Crystals that contain oxygen: volume per atom and band gap on the k-point mesh

Calculations with PBE+U, run in VASP 6.6.1, supplied the volume per atom and band gap on the k-point mesh of the 11 crystals that contain oxygen collected in the table below. Zero stands for any gap under 0.1 eV. One column stands apart: the mean atomic mass is read off the formula, not obtained from the calculations.

```
crystal              volume per atom (Å³)  gap on the k-point mesh (eV)  mean atomic mass (u)
Cr3AgO2F6 (P2_1/c)                  12.30                           1.8                    34
Tl2Co2O3 (P4_32_12)                 15.96                           0.8                    82
Nb2Cr2Co2O9 (Cc)                    11.66                           1.0                    37
ScCr3CuO8 (P6_3mc)                  11.09                           0.0                    30
K4V2NiO6 (C2/m)                     18.83                           1.3                    32
NiCu2I6O18 (P-1)                    19.07                           0.7                    46
BaSrCoO3 (C2/c)                     16.56                           2.4                    55
SrCr2Ga2O7 (C2/c)                   14.66                           1.7                    37
Li14Fe2O9 (P1)                       9.51                           2.6                    14
Li2Mn5Si4O14 (P1)                   11.88                           2.6                    25
LiMnPO4 (Pnma)                      11.15                           4.0                    22
```

The volume per atom spans a range from 9.51 Å³ for Li14Fe2O9 up to 19.07 Å³ for NiCu2I6O18. There is a general trend linking the two properties. Crystals whose volume per atom is larger mostly have a mean atomic mass that is higher too. Not every crystal follows suit. Although K4V2NiO6 exceeds Nb2Cr2Co2O9 in volume per atom, with 18.83 Å³ against 11.66 Å³, its mean atomic mass of 32 u is lower than that of Nb2Cr2Co2O9, which is 37 u. Taken as a group, the 3 crystals that contain lithium reach an average volume per atom of 10.85 Å³, whereas the rest average 15.02 Å³.